Ionisation energy and minimum direct gap in films that contain silicon

The table below lists the ionisation energy and minimum direct gap of 11 films that contain silicon, all of which I calculated with r2SCAN in VASP 6.6.1. Before these calculations I relaxed the crystal structures with a different method, PBE.

| crystal | crystal structure | film | ionisation energy (eV) | minimum direct gap (eV) |
|---|---|---|---|---|
| SiO2(0001) | – | 7 Å, O at the surface | 8.794 | 4.141 |
| K2SiF6(110) | Fm-3m | 8.8 Å | 8.789 | 7.712 |
| SiS2(110) | – | 10 Å, S at the surface | 7.038 | 2.815 |
| TiSiO4(100) | Pmn2_1 | 8.5 Å | 6.560 | 2.549 |
| MgSiN2(110) | I-42d | 4.9 Å | 5.216 | 2.640 |
| Si2Ge3Sn(11-20) | P3m1 | 4.1 Å, H-capped | 5.183 | 2.276 |
| SiC(10-10) | wurtzite | 8.0 Å, H-capped | 5.171 | 3.604 |
| Si3Sn(11-20) | P3m1 | 8.1 Å, H-capped | 4.918 | 2.164 |
| K2Si2Pb2O7(10-10) | P-3 | 14.9 Å | 4.916 | 3.538 |
| Si3Ge(001) | C2/m | 13.4 Å, H-capped | 4.898 | 1.399 |
| SiGe(110) | zinc blende | 11.9 Å, H-capped | 4.655 | 1.257 |

On the whole, the ionisation energy is higher where the minimum direct gap is larger. The tendency does not hold for SiC(10-10) and TiSiO4(100): with 3.604 eV the minimum direct gap of SiC(10-10) is larger than the 2.549 eV of TiSiO4(100), while the ionisation energy of SiC(10-10), 5.171 eV, is lower than that of TiSiO4(100), 6.560 eV.

Likewise, K2Si2Pb2O7(10-10) runs against the tendency when set beside Si2Ge3Sn(11-20): its minimum direct gap is larger (3.538 eV against 2.276 eV), while its ionisation energy is lower (4.916 eV against 5.183 eV). Averaged over the 3 crystals that contain germanium, the ionisation energy comes to 4.912 eV, against 6.425 eV for the rest. The highest ionisation energy in the table belongs to SiO2(0001) (8.794 eV), the lowest to SiGe(110) (4.655 eV).